# Calculated volume per atom and density of crystals of space group Fmmm

This table holds 13 crystals of space group Fmmm. Its columns give the volume per atom and density. All values came from PBEsol calculations in the unnamed plane-wave code.

```
crystal  volume per atom (Å³)  density (g/cm³)
Bi                      30.14            11.51
In                      25.55             7.46
Te                      33.91             6.25
Pb                      31.96            10.77
Fe                      10.89             8.52
Ir                      15.55            20.53
Rb                      88.31             1.61
Ni                      10.80             9.02
Pt                      15.63            20.72
Hf                      23.46            12.63
Be                       8.79             1.70
Tl                      29.39            11.55
Zr                      22.57             6.71
```

In these crystals, the volume per atom did not follow the density in any clear way. The rule is simple. Take the mean atomic mass in u. Divide it by the volume per atom in Å³. Multiply by 1.6605 to get the density in g/cm³.